The refractive index, minimum direct gap and birefringence of 11 crystals of space group R-3 that contain oxygen have been calculated with r2SCAN, using the unnamed code. The results are collected in the following table.

| crystal | long-wavelength refractive index | minimum direct gap (eV) | birefringence, extraordinary less ordinary index |
|---|---|---|---|
| TaNbH2O6 | 2.555 | 3.09 | -0.02 |
| CdTiO3 | 2.275 | 3.61 | -0.16 |
| La2MgTiO6 | 2.202 | 3.77 | -0.06 |
| SrTiO3 | 2.072 | 4.14 | -0.20 |
| LiTaO3 | 1.969 | 5.03 | -0.32 |
| MgHfO3 | 1.926 | 5.64 | -0.14 |
| KNbO3 | 1.894 | 4.50 | -0.32 |
| CaGeO3 | 1.883 | 5.10 | -0.07 |
| LiSbO3 | 1.830 | 4.01 | -0.19 |
| LiAsO3 | 1.827 | 4.82 | -0.20 |
| ScAl3O6 | 1.822 | 5.81 | -0.11 |

Of all entries, ScAl3O6 has the largest minimum direct gap, at 5.81 eV, while TaNbH2O6 has the smallest, at 3.09 eV. A tendency is seen for the refractive index to fall as the minimum direct gap rises: a larger minimum direct gap mostly goes with a lower refractive index. Against the trend, a larger minimum direct gap is found for LiTaO3 than for LiSbO3 (5.03 eV and 4.01 eV), whereas the refractive index of LiTaO3 is higher: 1.969, compared with 1.830. A deviation of the same kind is observed for MgHfO3 relative to LiAsO3. The minimum direct gap of MgHfO3 is larger, at 5.64 eV against 4.82 eV, but a higher refractive index is obtained for it (1.926 against 1.827). Among the crystals, 3 contain titanium. Their mean minimum direct gap is 3.84 eV, against 4.75 eV for the remainder.